**Crystals that contain niobium: minimum optical phonon frequency, volume per atom, maximum zone-centre phonon frequency without LO shift and formation energy**

Listed here are 12 crystals that contain niobium with their minimum optical phonon frequency, volume per atom, maximum zone-centre phonon frequency without LO shift and formation energy. All values were calculated with SevenNet-l3i5 in SevenNet.

```
crystal              min. optical phonon at Γ (cm⁻¹)  volume per atom (Å³)  max. phonon at Γ, no LO shift (cm⁻¹)  formation energy (eV/atom)
Ta2NbN3 (R32)                                    152                 11.00                                   568                      −1.164
TiNbN2 (P3m1)                                    120                 12.88                                   526                      −1.096
Nb3AlPtMo3 (R3)                                   96                 16.61                                   309                      −0.310
ZrNb2Co7Mo3 (R3m)                                 82                 13.42                                   335                      −0.184
Nb2NiPtSi2 (P2_1/m)                               74                 14.56                                   395                      −0.786
Li2NbSbS6 (R3)                                    70                 20.15                                   368                      −0.627
NbCr2MoN2 (P4mm)                                  49                 11.19                                   601                      −0.477
Sr3Zr2NbO9 (P4/mmm)                              −64                 14.46                                   681                      −3.032
ZrHfNb2MoN5 (Imm2)                               −90                 11.29                                   526                      −1.125
NbVN2 (Pmm2)                                    −109                 10.00                                   605                      −0.951
Na2TaNbO6 (R-3)                                 −118                 12.31                                   888                      −2.529
LiNb4O5F (P4/mmm)                               −188                 13.29                                   601                      −2.177
```

- There is a tendency for the maximum zone-centre phonon frequency without LO shift to be lower where the formation energy is higher.
- One case against the tendency: NbCr2MoN2, with a higher formation energy than TiNbN2 (−0.477 eV/atom against −1.096 eV/atom), has a maximum zone-centre phonon frequency without LO shift of 601 cm⁻¹, which is higher than the 526 cm⁻¹ of TiNbN2.
- Split by whether they contain oxygen, the crystals give mean values of maximum zone-centre phonon frequency without LO shift of 723 cm⁻¹ for the 3 that do and 470 cm⁻¹ for those that do not.
- Of all entries, Na2TaNbO6 has the highest maximum zone-centre phonon frequency without LO shift (888 cm⁻¹) and Nb3AlPtMo3 the lowest (309 cm⁻¹).

By convention, the table gives imaginary frequencies with a minus sign. Any negative entry signals that the structure is not stable in its present form. A calculated result does not mean that a crystal can be made. Some entries here exist only on paper.